## Table of maximum atomic spin moment, work function and density of states near the Fermi level for films with (11-20) faces

The table lists the maximum atomic spin moment, work function and density of states near the Fermi level of 9 films with (11-20) faces. All values were calculated with PBEsol in Quantum ESPRESSO 7.5.

```
crystal,crystal structure,film,max. spin moment of an atom (μB),work function (eV),DOS within 0.2 eV of the Fermi level (states/eV per atom)
Ti4AlCoN2(11-20),P-6m2,5.9 Å,0.79,3.3,0.71
Ti7Se2S5(11-20),–,"11 Å, Se at the surface",0.79,3.8,0.54
Al3Co(11-20),R-3m,4.2 Å,1.45,4.2,0.82
FePd(11-20),R-3m,9.3 Å,3.02,4.5,0.87
CoCu2(11-20),CdI2 type,5.0 Å,1.87,4.5,0.79
CoPd(11-20),WC type,9.3 Å,2.05,4.6,1.22
FePt(11-20),R-3m,6.7 Å,3.08,4.8,0.99
NiPd(11-20),R-3m,4.0 Å,0.96,4.8,1.84
NiAu3Pd2(11-20),–,"8 Å, Ni at the surface",0.89,4.9,0.90
```

Among these crystals, the work function of NiAu3Pd2(11-20) is largest, at 4.9 eV. The work function of Ti4AlCoN2(11-20) is smallest, at 3.3 eV. As a rule of thumb, a larger work function comes with a higher density of states near the Fermi level in this table. Some crystals do not follow it. The trend does not hold for NiAu3Pd2(11-20) and CoPd(11-20). Work function: 4.9 eV for NiAu3Pd2(11-20), 4.6 eV for CoPd(11-20). Density of states near the Fermi level: 0.90 states/eV per atom for NiAu3Pd2(11-20), 1.22 states/eV per atom for CoPd(11-20). So NiAu3Pd2(11-20) has the larger work function, but its density of states near the Fermi level is lower. Mean work function: 4.7 eV for the 4 crystals that contain palladium, 4.1 eV for the others.